### Band gap on the k-point mesh and volume per atom across crystals that contain oxygen

Here are calculated band gap on the k-point mesh and volume per atom for 15 crystals that contain oxygen. The calculations were done with PBE+U in VASP. A gap below 0.1 eV counts as zero.

```
crystal	structure	gap on the k-point mesh (eV)	volume per atom (Å³)
NaV4O10	C2/m	0.00	13.4
Ca3YCr4O12	Pm	0.00	11.0
Co6Cu4SO12	Fmm2	0.00	13.8
CrCuAgO3	Pnna	0.00	11.6
ZnCr3Co2O8	R-3m	0.00	10.8
Ca3MnRu2O9	P1	0.34	12.0
NiPdPt2O6	Cmmm	0.75	11.4
ErMnO3	P6_3cm	1.25	12.6
Lu2MnNiO6	P2_1/c	1.98	10.7
CrAgSi2O6	C2/c	2.00	11.4
K2Fe2O3	I2_13	2.05	21.0
MnZnSi2O6	C2/c	2.85	12.1
RbSrFeO3	Cmce	3.12	17.6
MgHfNiO4	P4_122	3.87	11.8
GdAlO3	Pnma	5.04	10.7
```

The volume per atom hardly separates ZnCr3Co2O8 (10.8 Å³) from GdAlO3 (10.7 Å³). The band gap on the k-point mesh does: 0.00 eV against 5.04 eV. In this set, volume per atom and band gap on the k-point mesh do not seem to be related in any clear way. Mean band gap on the k-point mesh: 0.50 eV for the 4 crystals that contain chromium, 1.93 eV for all others.